The table below lists the maximum atomic spin moment and maximum gap near the Fermi level of 9 point defects in crystals that contain germanium, all calculated with PBEsol in GPAW 26.7.0. The crystal structures were relaxed with PBE beforehand.

| crystal | crystal structure | defect | max. spin moment of an atom (μB) | max. gap near the Fermi level (eV) |
|---|---|---|---|---|
| Si3Ge3N8 | R3 | Ge vacancy, cell of 27 atoms | 0.271 | 2.196 |
| Mg2GeO4 | P-3m1 | Mg vacancy (site 2 of 2), cell of 27 atoms | 0.199 | 2.958 |
| NaLiSi2Ge2N6 | Cm | 5.56% C | 0.233 | 2.178 |
| Zr3GeO8 | I-42m | 8.33% V | 0.913 | 2.016 |
| Ge3N4 | I-43d | 6.25% C | 0.240 | 0.678 |
| Si2GeN4 | I-42d | Si vacancy, cell of 27 atoms | 0.248 | 2.366 |
| GeSnO4 | I4_1/a | 25% In | 0.087 | 0.649 |
| Si3Ge2O10 | C2 | In-doped, cell of 30 atoms | 0.122 | 3.980 |
| SiGeO4 | I-4 | Ga-doped, cell of 30 atoms | 0.105 | 4.359 |

The largest maximum gap near the Fermi level belongs to Ga-doped SiGeO4 (4.359 eV), the smallest to GeSnO4 with 25% In (0.649 eV). I don't see any clear relation between maximum atomic spin moment and maximum gap near the Fermi level in this table.